For 8 point defects in crystals that contain tungsten, the maximum atomic spin moment, change in volume per atom, distance to the site's neighbours and gap between filled and empty levels below were calculated with r2SCAN+D3(BJ) in the unnamed plane-wave code.

<table>
<tr><th>crystal</th><th>crystal structure</th><th>defect</th><th>max. spin moment of an atom (μB)</th><th>change in volume (%)</th><th>mean distance to neighbours (Å)</th><th>gap between filled and empty levels (eV)</th></tr>
<tr><td>W2Mo2TeSe7</td><td>Cm</td><td>Bi-doped, cell of 48 atoms</td><td>0.169</td><td>0.21</td><td>2.8751</td><td>0.14</td></tr>
<tr><td>WMoTe2S2</td><td>Cm</td><td>Sb-doped, cell of 36 atoms</td><td>0.253</td><td>2.56</td><td>2.7843</td><td>0.00</td></tr>
<tr><td>WMoTe2Se2</td><td>P3m1</td><td>Sc-doped, cell of 24 atoms</td><td>0.174</td><td>2.36</td><td>2.7243</td><td>0.00</td></tr>
<tr><td>WSe2</td><td>P6_3/mmc</td><td>Ge-doped, cell of 54 atoms</td><td>0.214</td><td>1.00</td><td>2.5616</td><td>0.15</td></tr>
<tr><td>WMo3Se3S5</td><td>Pm</td><td>Fe-doped, cell of 24 atoms</td><td>2.381</td><td>-0.27</td><td>2.3768</td><td>0.05</td></tr>
<tr><td>WS2</td><td>P6_3/mmc</td><td>Mn-doped, cell of 24 atoms</td><td>1.838</td><td>-0.60</td><td>2.3211</td><td>0.00</td></tr>
<tr><td>ZnWO4</td><td>P2/c</td><td>Ag-doped, cell of 24 atoms</td><td>0.494</td><td>3.52</td><td>2.2111</td><td>0.09</td></tr>
<tr><td>MgWO4</td><td>P2/c</td><td>25% Cu</td><td>0.724</td><td>-0.20</td><td>2.0737</td><td>0.49</td></tr>
</table>

Crystals with a larger maximum atomic spin moment mostly have a smaller distance to the site's neighbours. Compare Fe-doped WMo3Se3S5 and Ag-doped ZnWO4: Fe-doped WMo3Se3S5 has the larger maximum atomic spin moment (2.381 μB, 0.494 μB), but the larger distance to the site's neighbours (2.3768 Å, 2.2111 Å). Of these, Fe-doped WMo3Se3S5 has the largest maximum atomic spin moment (2.381 μB) and Bi-doped W2Mo2TeSe7 the smallest maximum atomic spin moment (0.169 μB). The 3 crystals that contain sulfur have a mean maximum atomic spin moment of 1.491 μB, the others one of 0.355 μB.